## Minimum direct gaps across crystals that contain hafnium

The table lists the minimum direct gaps of 16 crystals that contain hafnium, calculated with HSE06 in VASP. We take the crystal structures from an earlier relaxation with PBE. We obtain the mean atomic mass from the formula, not from the calculations.

```
crystal       structure  minimum direct gap (eV)  mean atomic mass (u)
Ba2HfO4          I4/mmm                    5.058                  73.9
HfTiO4               Pc                    4.500                  48.4
Hf3PtS8            R-3m                    1.702                  82.3
HfSiO4           P6_3mc                    6.296                  45.1
NaHf2BiO6          P4mm                    4.139                  68.5
Hf2TeS3            Ima2                    0.477                  96.8
HfSi2SnO8          Pmmm                    3.481                  40.1
HfPt2SnS8          C2/m                    1.660                  78.7
HfSi3O8              C2                    6.778                  32.6
BaSrHfSnO6         Pmmm                    4.865                  61.8
Sr3HfSn2O9       P4/mmm                    3.689                  54.9
HfSi2O6            C2/c                    7.336                  36.7
Hf3SnS8           P-4m2                    0.224                  75.9
NaLi2HfCuSe4      P-42m                    3.612                  66.1
HfSiO4            P-4m2                    4.004                  45.1
Sr2HfGeO6         Fm-3m                    5.912                  52.2
```

Of all entries, HfSi2O6 reaches the largest minimum direct gap (7.336 eV), while Hf3SnS8 stays at the smallest (0.224 eV). The minimum direct gap and the mean atomic mass largely move in opposite directions.

Ba2HfO4 breaks the pattern relative to HfSi2SnO8. Its minimum direct gap is larger (5.058 eV against 3.481 eV), and still its mean atomic mass is higher (73.9 u against 40.1 u). The mean minimum direct gap is 1.016 eV for the 4 crystals that contain sulfur and 4.973 eV for all others.